# Calculated formation energies for crystals that contain tin

I calculated the formation energies of 13 crystals that contain tin with PBE+D3(BJ). The program used was VASP. The results are collected in the table. Unlike the other values, the mean atomic mass is not a result of the calculations. It is taken from the formula.

```json
[
  {"crystal": "Pt2SnS6 (P-31m)", "mean atomic mass (u)": 77.91, "formation energy (eV/atom)": -0.493},
  {"crystal": "Re2Sn2SeS7 (Pm)", "mean atomic mass (u)": 76.10, "formation energy (eV/atom)": -0.276},
  {"crystal": "Sn3N4 (P6_3/m)", "mean atomic mass (u)": 58.88, "formation energy (eV/atom)": 0.210},
  {"crystal": "HfSn3S8 (P2/m)", "mean atomic mass (u)": 65.92, "formation energy (eV/atom)": -0.790},
  {"crystal": "TiSn2Se2S4 (P-3m1)", "mean atomic mass (u)": 63.50, "formation energy (eV/atom)": -0.710},
  {"crystal": "SnTeSe (R3m)", "mean atomic mass (u)": 108.43, "formation energy (eV/atom)": -0.115},
  {"crystal": "Zr2Sn2Se7S (Cm)", "mean atomic mass (u)": 83.73, "formation energy (eV/atom)": -0.827},
  {"crystal": "Sn2Se3S (P2_1/m)", "mean atomic mass (u)": 84.40, "formation energy (eV/atom)": -0.402},
  {"crystal": "SnTe5 (Cmcm)", "mean atomic mass (u)": 126.12, "formation energy (eV/atom)": 0.051},
  {"crystal": "ZrHfSn2Se4S4 (C2/m)", "mean atomic mass (u)": 79.27, "formation energy (eV/atom)": -0.896},
  {"crystal": "Hf2Sn2Se7S (Cm)", "mean atomic mass (u)": 98.27, "formation energy (eV/atom)": -0.884},
  {"crystal": "Zr2Sn3Se5S5 (P3m1)", "mean atomic mass (u)": 72.92, "formation energy (eV/atom)": -0.874},
  {"crystal": "TiSn2Se2S4 (Cm)", "mean atomic mass (u)": 63.50, "formation energy (eV/atom)": -0.694}
]
```

The table spans values of the formation energy from −0.896 eV/atom to 0.210 eV/atom. The top value is found for Sn3N4. The bottom value is found for ZrHfSn2Se4S4. I could not find a clear trend between the mean atomic mass and the formation energy in this table. Of the crystals in the table, 10 contain sulfur. Their mean formation energy is −0.685 eV/atom. The mean formation energy of all others is 0.049 eV/atom.